Crystals of space group Imma that contain oxygen: lattice parameter a and band gap

The table below gives the lattice parameter a and band gap of 12 crystals of space group Imma that contain oxygen, calculated with r2SCAN in VASP.

```
crystal,a (Å),band gap (eV)
ScAlO3,5.1199,4.0
YAlO3,5.2018,4.9
AlInO3,5.2476,2.5
LaAlO3,5.3551,4.2
HfPbO3,5.8058,2.7
MgZnO2,5.9979,2.5
AlInCdO4,6.0090,2.0
BaYO3,6.1414,0.0
Ca3GeO,6.6614,0.4
SnSO,6.6852,1.3
La2HfTiO7,7.4830,3.6
WMoO6,7.4866,0.5
```

Of the crystals listed, WMoO6 has the largest lattice parameter a (7.4866 Å) and ScAlO3 the smallest lattice parameter a (5.1199 Å). The band gaps and lattice parameters a broadly run in opposite directions: crystals with a larger band gap mostly show a smaller lattice parameter a.

The tendency does not hold for La2HfTiO7 and AlInCdO4. Here the crystal with the larger band gap, La2HfTiO7 (3.6 eV against 2.0 eV), has the larger lattice parameter a (7.4830 Å against 6.0090 Å). The mean lattice parameter a is 5.3867 Å for the 5 crystals that contain aluminium and 6.6088 Å for the remainder. Going down the group, the lattice parameter a increases steadily: ScAlO3 5.1199 Å, YAlO3 5.2018 Å, LaAlO3 5.3551 Å.